## Crystals of space group Amm2 that contain arsenic, with computed mean nearest-neighbour distance, lattice parameter b and formation energy

The following values of mean nearest-neighbour distance, lattice parameter b and formation energy were computed for 6 crystals of space group Amm2 that contain arsenic. All calculations were performed with optB88-vdW in SIESTA 5.4.2.

| crystal | mean nearest-neighbour distance (Å) | b (Å) | formation energy (eV/atom) |
|---|---|---|---|
| Al4AsP3 | 2.411 | 7.9161 | -0.715 |
| Ga4AsP3 | 2.412 | 7.9240 | -0.393 |
| Al4As3P | 2.452 | 8.0713 | -0.649 |
| In4AsP3 | 2.608 | 8.5585 | -0.221 |
| In4As3P | 2.647 | 8.7127 | -0.234 |
| Na4Au2SbAs | 2.829 | 8.9867 | -0.498 |

Of the crystals listed, Na4Au2SbAs has the largest lattice parameter b (8.9867 Å), while Al4AsP3 has the smallest lattice parameter b (7.9161 Å). Sorting by mean nearest-neighbour distance and sorting by lattice parameter b give the same sequence of crystals.